## Point defects in crystals that contain lead compared by maximum atomic spin moment and gap between filled and empty levels

For 12 point defects in crystals that contain lead we tabulate the maximum atomic spin moment and gap between filled and empty levels. These are computed results, obtained with r2SCAN using the unnamed code.

| crystal | crystal structure | defect | max. spin moment of an atom (μB) | gap between filled and empty levels (eV) |
|---|---|---|---|---|
| TaFePb2O6 | Fm-3m | Pb vacancy, cell of 39 atoms | 3.705 | 0.000 |
| PbSe2 | I4/mcm | 12.5% V | 2.557 | 0.000 |
| CaMo2PbO8 | I-4 | Mo vacancy (site 2 of 2), cell of 23 atoms | 0.800 | 1.301 |
| MgPbO3 | R3c | Cu-doped, cell of 40 atoms | 0.767 | 0.000 |
| Ti3PbO8 | Cmmm | Ti vacancy (site 1 of 2), cell of 23 atoms | 0.766 | 0.000 |
| CuPbAsO4 | P-1 | O interstitial, cell of 29 atoms | 0.603 | 0.477 |
| Sn3PbO8 | Cmmm | Sn vacancy (site 2 of 2), cell of 23 atoms | 0.589 | 0.000 |
| SnPb5Te4S2 | Pm | Pb-on-Te antisite (site 3 of 4), cell of 24 atoms | 0.519 | 0.000 |
| Ti3PbO7 | P2_1/m | Ag-doped, cell of 44 atoms | 0.417 | 0.131 |
| Ti3Pb2O8 | C2/m | Ga-doped, cell of 26 atoms | 0.354 | 0.227 |
| PbSb2S3O3 | Cm | Sb vacancy, cell of 26 atoms | 0.224 | 0.552 |
| SnPb3O6 | R-3 | 8.33% In | 0.041 | 0.000 |

The gap between filled and empty levels and the maximum atomic spin moment show no obvious connection across these crystals. Of the crystals listed, the Pb vacancy in TaFePb2O6 has the largest maximum atomic spin moment (3.705 μB) and SnPb3O6 with 8.33% In the smallest (0.041 μB).